The table below lists the calculated maximum shift of a host atom and defect formation energy of 11 silicon interstitials, obtained with PET-OMat-S in UPET 0.3.1.

| crystal | crystal structure | defect | max. shift of a host atom (Å) | defect formation energy (eV) |
|---|---|---|---|---|
| Pd2Si | I4/mmm | Si interstitial, +1.5% biaxial strain in the (001) plane, cell of 25 atoms | 0.1 | 1.42 |
| CoSi2 | R-3m | Si interstitial, −2.25% biaxial strain in the (111) plane, cell of 25 atoms | 1.9 | 2.28 |
| CaSi2 | R-3m | Si interstitial, cell of 25 atoms | 2.1 | 2.51 |
| Si14GePb | P-42m | Si interstitial, cell of 33 atoms | 2.2 | 2.75 |
| ZnCdSiO4 | I2_12_12_1 | Si interstitial, cell of 29 atoms | 1.3 | 2.80 |
| Pt2SiGe | Pm | Si interstitial, cell of 33 atoms | 1.5 | 2.83 |
| Si | P6_3/mmc | Si interstitial, cell of 37 atoms | 0.1 | 3.10 |
| SiGe2 | P3m1 | Si interstitial, cell of 37 atoms | 2.3 | 3.19 |
| SiGe | Cm | Si interstitial, cell of 37 atoms | 0.1 | 3.35 |
| NiSi2 | fluorite | Si interstitial, cell of 25 atoms | 0.3 | 3.97 |
| HfSi | Pnma | Si interstitial, cell of 33 atoms | 0.3 | 5.92 |

Compare the Si interstitial in Si14GePb (defect formation energy 2.75 eV, maximum shift of a host atom 2.2 Å) with the Si interstitial in ZnCdSiO4 (defect formation energy 2.80 eV, maximum shift of a host atom 1.3 Å): nearly equal in defect formation energy, yet clearly apart in maximum shift of a host atom. We find no consistent pattern linking the defect formation energy to the maximum shift of a host atom in this table.